The data set covers 17 crystals that contain sodium. Their band gaps are computed values, from PBE+D3(BJ) calculations run in VASP. Before these calculations, all geometries had been optimised using PBEsol. Unlike the other columns, the mean atomic mass comes straight from the composition and involves no calculation of the crystal.

| crystal | structure | band gap (eV) | mean atomic mass (u) |
|---|---|---|---|
| BaNaBi | P-62m | 0.4 | 123.10 |
| NaTl | Fd-3m | 0.0 | 113.69 |
| NaAuB2Te4 | I422 | 0.0 | 94.00 |
| NaBiS2 | R-3m | 1.5 | 74.02 |
| Na4Li2CdBr8 | I4/mmm | 3.4 | 57.17 |
| Na3Li3CdBr8 | C2/m | 3.4 | 56.10 |
| KNaLi2Te2 | Pmma | 2.1 | 55.19 |
| NaZnAs | P4/nmm | 0.5 | 54.43 |
| NaLi5CdBr8 | Immm | 3.3 | 53.96 |
| NaAgO | half-Heusler | 0.0 | 48.95 |
| NaAgO | P4_2/mmc | 0.0 | 48.95 |
| NaLiSe2 | P-6m2 | 0.3 | 46.97 |
| Na3Cu5O4 | Cm | 0.9 | 37.56 |
| Na5BrCl4 | R-3m | 4.3 | 33.67 |
| Na2GeO2 | P2_12_12_1 | 2.7 | 30.12 |
| Na3AlP2 | Ibam | 1.5 | 26.32 |
| Na3LiS4 | P-6m2 | 1.2 | 25.52 |

Across these entries, mean atomic mass does not follow band gap in any obvious way. Of the crystals in the table, 4 contain bromine. Their mean band gap is 3.6 eV, whereas the others average 0.9 eV.